## Point defects in crystals that contain germanium: change in volume per atom and distance to the site's neighbours

The table lists the change in volume per atom and distance to the site's neighbours of 7 point defects in crystals that contain germanium, calculated with PET-OMAD-S in UPET.

| crystal | crystal structure | defect | change in volume (%) | mean distance to neighbours (Å) |
|---|---|---|---|---|
| Ge4Sn2Te3Se3 | Cm | Ga-doped, cell of 36 atoms | -1.54 | 2.952 |
| Si2GeC | Cm | Sb-doped, cell of 32 atoms | 1.98 | 2.492 |
| TiPdGe | P-62m | Sb-doped, cell of 27 atoms | 2.26 | 2.682 |
| Ge3SnC4 | Pm | Ga-doped, cell of 32 atoms | 0.15 | 2.043 |
| Pt2SiGe | Pmc2_1 | 25% Sb, +1% biaxial strain in the (001) plane | 3.68 | 2.804 |
| GePb | zinc blende | 6.25% Al | -1.80 | 2.510 |
| W3MoSi7Ge | Pm | 14.3% Al | 1.34 | 2.652 |

The distance to the site's neighbours ranges from 2.043 Å for Ga-doped Ge3SnC4 to 2.952 Å for Ga-doped Ge4Sn2Te3Se3. We find no clear pattern between the distance to the site's neighbours and the change in volume per atom in these crystals. Compare Sb-doped Si2GeC and GePb with 6.25% Al: the distance to the site's neighbours is 2.492 Å and 2.510 Å, nearly equal, while the change in volume per atom is 1.98 % and -1.80 %.